I ran 9 point defects in crystals that contain vanadium through the unnamed code at the HSE06 level. The table gives their substitution energy, change in volume per atom and maximum atomic spin moment.

```
crystal	crystal structure	defect	substitution energy (eV)	change in volume (%)	max. spin moment of an atom (μB)
VPt3	I4/mmm	Pd-doped, cell of 32 atoms	0.17	-0.2	1.9
Ta2VO6	P4_2/mnm	F-doped, cell of 36 atoms	0.77	0.4	2.4
VO2	Pnma	Cr-doped, cell of 24 atoms	1.23	-0.5	2.6
LaVO4	P2_1/c	W-doped, cell of 24 atoms	2.49	1.2	0.8
ScV2AgO7	C2	Mo-doped, cell of 33 atoms	2.64	1.4	0.5
V2O3	R-3c	Sn-doped, cell of 40 atoms	4.17	1.6	2.0
BiVO4	I4_1/amd	P-doped, cell of 36 atoms	5.47	8.9	0.5
Sr3V2O8	R-3m	P-doped, cell of 52 atoms	6.20	4.2	0.4
LuVO4	I4_1/amd	P-doped, cell of 36 atoms	7.04	3.5	0.4
```

Change in volume per atom and maximum atomic spin moment tend to go opposite ways. Where the change in volume per atom is larger, the maximum atomic spin moment is usually smaller. It doesn't hold for every pair. Sn-doped V2O3 has a change in volume per atom of 1.6 % and W-doped LaVO4 one of 1.2 %. Still, the maximum atomic spin moment of Sn-doped V2O3 (2.0 μB) is larger than that of W-doped LaVO4 (0.8 μB).